# Table of densities for crystals of two elements

For 12 crystals of two elements, the table gives the densities as calculated with PBE in VASP. The column of mean atomic mass follows from the chemical formula and was not calculated.

| crystal | mean atomic mass (u) | density (g/cm³) |
|---|---|---|
| Al4Cu (I4/mmm) | 34.3 | 3.71 |
| MnSi (NiAs type) | 41.5 | 4.84 |
| Si3Sn2 (P-6m2) | 64.3 | 4.88 |
| TeF (zinc blende) | 73.3 | 4.97 |
| AlGa2 (P6_3/mmc) | 55.5 | 5.10 |
| SnTe (I4mm) | 123.2 | 6.12 |
| Zn5O (F-43m) | 57.1 | 6.31 |
| GeSn2 (P6/mmm) | 103.3 | 6.69 |
| MnAg2 (fluorite) | 90.2 | 7.38 |
| Al2Pt (P4mm) | 83.0 | 8.22 |
| TlO2 (P6/mmm) | 78.8 | 9.81 |
| WSn (Fd-3m) | 151.3 | 13.04 |

The highest density in the table belongs to WSn, the lowest density to Al4Cu. In most cases, where the density is higher, the mean atomic mass is higher too.

Compare TlO2 and SnTe: the first has the higher density, 9.81 g/cm³ against 6.12 g/cm³, but its mean atomic mass is lower, 78.8 u against 123.2 u. Since density is mean atomic mass over volume per atom, SnTe can fall below TlO2 in density despite its heavier atoms. Its atoms occupy more room, at 33.4 Å³ compared with 13.3 Å³.

Volumes calculated with PBE tend to exceed measured ones a little, so the densities come out slightly low.